## Calculated maximum shift of a host atom and outward shift of the neighbours of point defects in crystals that contain ruthenium

The maximum shift of a host atom and outward shift of the neighbours given here for 10 point defects in crystals that contain ruthenium are results of r2SCAN calculations run in the unnamed plane-wave code.

| crystal | crystal structure | defect | max. shift of a host atom (Å) | mean outward shift of neighbours (Å) |
|---|---|---|---|---|
| RuW | WC type | Ru-on-W antisite, cell of 36 atoms | 0.028 | −0.022 |
| Ti5Ru4W | P4/mmm | W vacancy, cell of 39 atoms | 0.043 | −0.021 |
| Al3Rh2Ru | P4/mmm | Al vacancy (14-fold site), cell of 23 atoms | 0.058 | −0.021 |
| TiRuO4 | P-42_1m | Ti-on-Ru antisite, cell of 24 atoms | 0.091 | −0.019 |
| RuWSi | P-62m | W vacancy, cell of 26 atoms | 0.296 | −0.008 |
| RuWN2 | P3m1 | W vacancy (site 1 of 2), cell of 31 atoms | 0.462 | 0.015 |
| TiVRuC | P-3m1 | C vacancy (next to 6 V), cell of 31 atoms | 0.078 | 0.061 |
| Al4RhRu3 | Im-3m | Al-on-Rh antisite, cell of 32 atoms | 0.099 | 0.099 |
| RuAs2 | Pnnm | As-on-Ru antisite, cell of 24 atoms | 0.164 | 0.129 |
| CaRu2O6 | P-31m | Ca-on-Ru antisite, cell of 27 atoms | 0.321 | 0.308 |

The Ca-on-Ru antisite in CaRu2O6 has the largest outward shift of the neighbours in the set, 0.308 Å, while the Ru-on-W antisite in RuW has the smallest outward shift of the neighbours, −0.022 Å. In general, the outward shift of the neighbours is larger where the maximum shift of a host atom is larger.

Compared with the As-on-Ru antisite in RuAs2, the W vacancy in RuWN2 goes against the tendency. Its maximum shift of a host atom is larger (0.462 Å against 0.164 Å), but its outward shift of the neighbours is smaller (0.015 Å against 0.129 Å). The 4 crystals that contain tungsten have a mean outward shift of the neighbours of −0.009 Å. The others have a mean outward shift of the neighbours of 0.093 Å.